**Values of band gaps for a set of crystals of space group Pnma that contain oxygen**

My calculations with r2SCAN in VASP 6.6.1 gave the band gaps of the 11 crystals of space group Pnma that contain oxygen shown in the table. The crystal structures were relaxed beforehand, with PBE. Unlike the other columns, the mean atomic mass needs no calculation. The formula gives it.

```
crystal,mean atomic mass (u),band gap (eV)
HfSO5,42,4.72
HfTeO5,55,1.90
CaMnO3,29,0.87
YCrO3,38,2.02
CaCO3,20,5.37
PbZrO3,69,3.13
SrRuO3,47,0.00
TaAsO5,48,3.51
TiO2,27,3.38
LaInO3,60,3.28
VO2,28,0.00
```

In this table, knowing the band gap of a crystal tells you little about its mean atomic mass. The two are not clearly linked.